Using GPAW with r2SCAN, we obtained the effective hole mass and formation energy of 11 crystals of space group Amm2, listed below.

```
crystal      hole mass (mₑ)  formation energy (eV/atom)
SnH5CI3N2             0.128                     −0.4274
HfTiPb2O6             0.538                     −2.6316
NbAlPb2O6             0.507                     −2.3447
MgZn2CdO4             0.674                     −1.7659
CsNbO3                2.857                     −2.6488
PbTiO3                0.491                     −2.5188
Hf2SnPb3O9            0.762                     −2.3663
AlGaIn6Se8            0.438                     −0.6367
SrCa3Zn2As4           0.382                     −0.9993
TiSnO3                0.493                     −2.4253
AlGaIn6Te8            0.372                     −0.3990
```

As a general tendency, the formation energy is lower in crystals whose effective hole mass is larger. Compare MgZn2CdO4 and PbTiO3: the effective hole mass is larger for MgZn2CdO4 (0.674 mₑ against 0.491 mₑ), while the formation energy of MgZn2CdO4 is higher (−1.7659 eV/atom against −2.5188 eV/atom). In this set, the effective hole mass spans 0.128 mₑ (SnH5CI3N2) to 2.857 mₑ (CsNbO3).